Using the unnamed code with HSE06, we computed shear modulus and transverse speed of sound for 13 crystals that contain lead. The values follow.

```
crystal,structure,shear modulus (GPa),transverse speed of sound (km/s)
AuPb,NiAs type,16,1.099
PtPb2,fluorite,18,1.169
CdPbSe2,P4/mmm,28,1.929
CdPb3Se4,Pm-3m,28,1.905
Cd3PbSe4,Pm-3m,29,2.003
CdPb3S4,Pm-3m,32,2.111
PbS,rock salt,33,2.097
Cd3PbS4,Pm-3m,34,2.305
PtPb,NiAs type,36,1.530
RhPb,NiAs type,41,1.796
CaPbO3,R-3,50,2.715
FeCo2Pb,Heusler,54,2.212
SrPbO3,cubic perovskite,71,3.057
```

Where the transverse speed of sound is higher, the shear modulus is usually higher too. This does not hold for Cd3PbSe4 and PtPb. Although Cd3PbSe4 has the higher transverse speed of sound (2.003 km/s against 1.530 km/s), its shear modulus of 29 GPa is lower than the 36 GPa of PtPb. SrPbO3 shows the highest transverse speed of sound here (3.057 km/s), while AuPb shows the lowest (1.099 km/s).